A table of mean nearest-neighbour distance, density and elastic constant C11 for crystals of space group I-42d

The values in the table below are the mean nearest-neighbour distance, density and elastic constant C11 of 6 crystals of space group I-42d, calculated with GFN1-xTB using tblite 0.8.0.

```
crystal  mean nearest-neighbour distance (Å)  density (g/cm³)  C11 (GPa)
GaAlAs2                               2.4378             4.49      86.93
AlInP2                                2.4293             3.56      95.81
Al2AsP                                2.3891             3.09      98.26
Si2PbN4                               1.8125             6.04     201.08
B2PN                                  1.7202             3.19     462.42
In2AsP                                2.5932             5.11      76.53
```

The elastic constant C11 and the mean nearest-neighbour distance put the crystals in precisely opposite orders, with no crystal out of place. No crystal in the table has an elastic constant C11 above that of B2PN, which is 462.42 GPa, or below that of In2AsP, which is 76.53 GPa.